Lattice parameter a, elastic constant C44 and minimum optical phonon frequency of crystals of space group F-43m that contain selenium

Calculated values (MACE-MPA-0, MACE) of the lattice parameter a, elastic constant C44 and minimum optical phonon frequency are listed for 8 crystals of space group F-43m that contain selenium.

| crystal | a (Å) | C44 (GPa) | min. optical phonon at Γ (cm⁻¹) |
|---|---|---|---|
| FeMo4Se8 | 10.2280 | 37.87 | 53 |
| InMo4Se8 | 10.4309 | 35.91 | 59 |
| Al4FeHgSe8 | 10.8138 | 35.77 | 55 |
| InCo4AuSe8 | 10.3998 | 33.45 | 48 |
| Ta4FeTe4Se4 | 10.9041 | 29.72 | 56 |
| Ga4InAuSe8 | 11.0277 | 29.28 | 30 |
| Ta4InTe4Se4 | 11.1716 | 18.93 | 45 |
| V4InAuSe8 | 10.8242 | 18.22 | 37 |

The highest minimum optical phonon frequency belongs to InMo4Se8, at 59 cm⁻¹. The lowest belongs to Ga4InAuSe8, at 30 cm⁻¹. In most cases, the crystal with the higher elastic constant C44 also has the higher minimum optical phonon frequency. This does not hold for FeMo4Se8 and Ta4FeTe4Se4. The elastic constant C44 of FeMo4Se8, 37.87 GPa, exceeds the 29.72 GPa of Ta4FeTe4Se4, but the minimum optical phonon frequency of FeMo4Se8 is lower: 53 cm⁻¹ against 56 cm⁻¹. Though Ta4FeTe4Se4 and Ga4InAuSe8 differ little in elastic constant C44 (29.72 GPa against 29.28 GPa), their minimum optical phonon frequencies differ clearly (56 cm⁻¹ against 30 cm⁻¹). Average minimum optical phonon frequency of the 3 crystals that contain gold: 38 cm⁻¹. Of the others: 54 cm⁻¹.